**Calculated density and volume per atom of crystals that contain silver**

Using UPET 0.3.1 with PET-OMat-S, I obtained density and volume per atom for 12 crystals that contain silver. These are listed in the table.

| crystal | structure | density (g/cm³) | volume per atom (Å³) |
|---|---|---|---|
| Ti3Co4Ag | C2/m | 7.67 | 13.19 |
| In2Ag | antifluorite | 7.38 | 25.30 |
| LiAgGeS3 | P2_1 | 3.60 | 21.83 |
| BaGaAg2 | R-3m | 6.43 | 27.30 |
| La2Ag3Pt3 | Amm2 | 11.37 | 21.66 |
| Co4AgPdSn2 | R3m | 9.54 | 14.95 |
| Ag2MoO4 | spinel | 5.96 | 14.94 |
| Ni3Ag3Sn2 | Amm2 | 9.51 | 16.08 |
| La4Al12CuAgAu2 | I4mm | 5.77 | 20.79 |
| LuInAg2 | Heusler | 10.20 | 20.58 |
| Ag3SnP7 | P2_1/m | 4.83 | 20.58 |
| Ni3Ag3Sn2 | Pmm2 | 9.55 | 16.01 |

The volume per atom and the density do not appear to be related in any clear way here. Mean atomic mass (u) divided by volume per atom (Å³), times 1.6605, gives the density in g/cm³. I find the highest density for La2Ag3Pt3 (11.37 g/cm³) and the lowest for LiAgGeS3 (3.60 g/cm³).